Here are 17 crystals of space group P3m1, each with its mean nearest-neighbour distance, maximum zone-centre phonon frequency without LO shift, Debye temperature and density as calculated by PET-OMAD-S. The calculations were run in UPET 0.3.1.

```
crystal     mean nearest-neighbour distance (Å)  max. phonon at Γ, no LO shift (cm⁻¹)  elastic Debye temperature (K)  density (g/cm³)
Si7SnC8                                    1.90                                   900                            927            3.880
Al2Ga4PN5                                  1.96                                   763                            584            4.908
TaMoN                                      2.12                                   542                            406           12.835
BaGaSiH                                    2.13                                  1115                            328            4.902
HfTiWN3                                    2.16                                   581                            433           12.235
TaNbN                                      2.16                                   570                            384           12.038
YInN2                                      2.19                                   534                            321            5.803
Sc2CS                                      2.20                                   647                            302            2.852
Zr2HfTaN4                                  2.22                                   654                            536           11.008
Hf2NbC2N                                   2.24                                   644                            550           11.666
MgBeCdS3                                   2.28                                   583                            303            3.301
HfMoPC                                     2.30                                   603                            487            9.828
Hf5NbAl2C4                                 2.34                                   622                            437           10.249
MgZnCdS3                                   2.40                                   365                            278            3.734
SiGe7                                      2.43                                   379                            340            4.979
Al3Cu3Ir2                                  2.47                                   397                            238            9.631
Cd2HgTe2Se                                 2.73                                   165                            154            6.509
```

The maximum zone-centre phonon frequency without LO shift and the Debye temperature are broadly linked, in that crystals with a higher maximum zone-centre phonon frequency without LO shift mostly show a higher Debye temperature. Compare BaGaSiH and HfMoPC: the maximum zone-centre phonon frequency without LO shift is higher for BaGaSiH (1115 cm⁻¹, against 603 cm⁻¹), while the Debye temperature is lower (328 K, against 487 K).